VASP calculations at the r2SCAN level provide the effective hole mass and effective electron mass listed here for 14 single layers.

| crystal | hole mass (mₑ) | electron mass (mₑ) |
|---|---|---|
| Pb8Se5S3 | 0.17 | 0.16 |
| Ga2TeSe | 0.21 | 0.17 |
| Al3In3Te2Se4 | 0.29 | 0.27 |
| ZrSn2Se6 | 0.31 | 0.53 |
| Pb4TeSeS2 | 0.42 | 0.22 |
| W3MoSe6S2 | 0.46 | 0.38 |
| Zr8IBrN8Cl6 | 0.50 | 0.35 |
| WMoSe3S | 0.50 | 0.41 |
| Sb2TeSe2 | 0.67 | 0.12 |
| MgBr2 | 1.37 | 0.40 |
| VReSe4 | 1.45 | 0.62 |
| GaS | 3.31 | 0.51 |
| ZnPbCl6 | 3.80 | 1.79 |
| ZnSn3O4 | 4.97 | 0.84 |

The table shows a tendency for a larger effective electron mass to go along with a larger effective hole mass. Against the tendency, ZrSn2Se6 has a larger effective electron mass than Sb2TeSe2 (0.53 mₑ against 0.12 mₑ) and still an effective hole mass that is smaller, 0.31 mₑ against 0.67 mₑ. Of all entries, ZnSn3O4 has the largest effective hole mass, at 4.97 mₑ, and Pb8Se5S3 the smallest, at 0.17 mₑ.